Using VASP, the band gap, effective hole mass and formation energy of 11 crystals of space group P-42_1m that contain oxygen were calculated with r2SCAN. The results are set out in the table below.

```
crystal     band gap (eV)  hole mass (mₑ)  formation energy (eV/atom)
KLaZrSnO6             3.6           1.397                       -2.96
HfSiO4                3.7           2.142                       -3.24
GeSnO4                1.8           1.466                       -1.84
TiGeO4                2.0           1.636                       -2.57
HfTiO4                2.7           2.201                       -3.61
ZrHfO4                4.3           1.939                       -3.82
ZrGeO4                3.1           1.974                       -2.71
HfGeO4                3.2           1.892                       -2.79
SnSiO4                2.9           1.544                       -2.29
Sr2CdSi2O7            4.0           2.586                       -2.95
HfSnO4                3.4           1.705                       -2.87
```

As a rule, though not always, the crystals whose formation energy is higher are those whose band gap is smaller. An exception is HfSnO4: its formation energy is higher than that of HfTiO4 (-2.87 eV/atom against -3.61 eV/atom), yet its band gap is larger (3.4 eV against 2.7 eV). The largest band gap in the table belongs to ZrHfO4, at 4.3 eV, and the smallest to GeSnO4, at 1.8 eV.